This table lists the band gaps of 9 crystals that contain bismuth, calculated with r2SCAN in the unnamed plane-wave code. The geometries used here were obtained from an earlier relaxation with rVV10. The mean atomic mass is not a calculated result. It follows directly from the chemical formula.

```
crystal	structure	mean atomic mass (u)	band gap (eV)
GeBiSb3S7	P3m1	72.6	0.63
InBiI2Br4	P1	112.2	2.26
Ga2BiI	P3m1	118.8	0.00
Ga2GeBi2Te7	P-3m1	126.9	0.00
Au2Bi2PNCl2	R3m	116.0	0.00
GeBi2Te2Se2	R3m	129.1	0.31
In2GeBi2Te7	P-3m1	134.5	0.00
GeBi2Te4	R3m	143.0	0.45
Bi4Te5Se	Cm	155.3	0.33
```

These data do not suggest a clear dependence of the band gap on the mean atomic mass.